## Calculated elastic constant C11 and minimum optical phonon frequency of crystals of four elements

The table below lists the elastic constant C11 and minimum optical phonon frequency of 9 crystals of four elements, all calculated with PBEsol in VASP.

| crystal | structure | C11 (GPa) | min. optical phonon at Γ (cm⁻¹) |
|---|---|---|---|
| Co3NiSi3Ge | R3 | 364 | 170.5 |
| GaIn2Bi2P | I-4m2 | 73 | 26.4 |
| K3Mo2ClO7 | P6_3/mmc | 36 | 16.6 |
| NaSrIn3P4 | P-43m | 71 | 63.0 |
| Mg2HgTe2S | P3m1 | 65 | 22.3 |
| Ag2HgSnSe4 | I-42m | 63 | 20.6 |
| Na3Ag3I2O2 | P-4m2 | 60 | 46.7 |
| Mg3TeSeS | P3m1 | 70 | 37.6 |
| HfNbMo2N4 | P3m1 | 570 | 79.1 |

Co3NiSi3Ge has the highest minimum optical phonon frequency in the table, 170.5 cm⁻¹, and K3Mo2ClO7 the lowest minimum optical phonon frequency, 16.6 cm⁻¹. On the whole, crystals with a higher minimum optical phonon frequency also have a higher elastic constant C11, though the rule is not strict. One pair that breaks the pattern is Na3Ag3I2O2 and GaIn2Bi2P. Although Na3Ag3I2O2 has a higher minimum optical phonon frequency (46.7 cm⁻¹, compared with 26.4 cm⁻¹ for GaIn2Bi2P), its elastic constant C11 is lower (60 GPa, compared with 73 GPa).